**Calculated values of defect formation energy and maximum gap near the Fermi level for point defects in crystals that contain sulfur**

The table below lists 15 point defects in crystals that contain sulfur together with their defect formation energy and maximum gap near the Fermi level, all of which were calculated with r2SCAN in GPAW.

```
crystal     crystal structure                                               defect  defect formation energy (eV)  max. gap near the Fermi level (eV)
SnSeS                    Imma                   S-on-Se antisite, cell of 24 atoms                          −0.1                               0.787
Cd3SeS2                  Imm2                   S-on-Se antisite, cell of 30 atoms                          −0.1                               1.304
HfTiS4                     Pc                  Ti-on-Hf antisite, cell of 24 atoms                           1.1                               0.553
LiHS                   Pmc2_1            H vacancy (site 1 of 2), cell of 23 atoms                           1.6                               3.280
MgCdS2                   P3m1                  Cd-on-Mg antisite, cell of 36 atoms                           1.7                               2.407
ZnHgSeS                   R3m                          S vacancy, cell of 27 atoms                           1.9                               0.749
Zn2TeS                    R3m  Zn vacancy (next to 3 S and 1 Te), cell of 27 atoms                           2.4                               1.520
Pb5Se2S3                 R-3m           Pb vacancy (site 2 of 3), cell of 29 atoms                           2.4                               0.878
GeS                         –            Ge-on-S antisite, sheet, cell of 32 atoms                           3.0                               0.941
Cd3Se2S                  P3m1           Se vacancy (site 1 of 4), cell of 35 atoms                           3.1                               1.335
Cd2SnS3                 P-3m1                    Ar interstitial, cell of 25 atoms                           3.7                               0.447
Hf2Sn2SeS7                 Cm                  Sn-on-Hf antisite, cell of 24 atoms                           3.7                               0.704
ZrSnS4                     Pc                  Sn-on-Zr antisite, cell of 24 atoms                           4.8                               0.657
ZnS                       R3m     S-on-Zn antisite (site 5 of 5), cell of 30 atoms                           6.4                               1.312
ZnAl2S4                spinel                         Al vacancy, cell of 27 atoms                           6.9                               2.451
```

The two ends of the table in maximum gap near the Fermi level are the H vacancy in LiHS, with 3.280 eV, and the Ar interstitial in Cd2SnS3, with 0.447 eV, the former having the largest maximum gap near the Fermi level and the latter the smallest maximum gap near the Fermi level. For this set of crystals, the defect formation energy and the maximum gap near the Fermi level vary largely independently of one another. The defect energies refer to neutral defects, with atoms exchanged with the pure elements.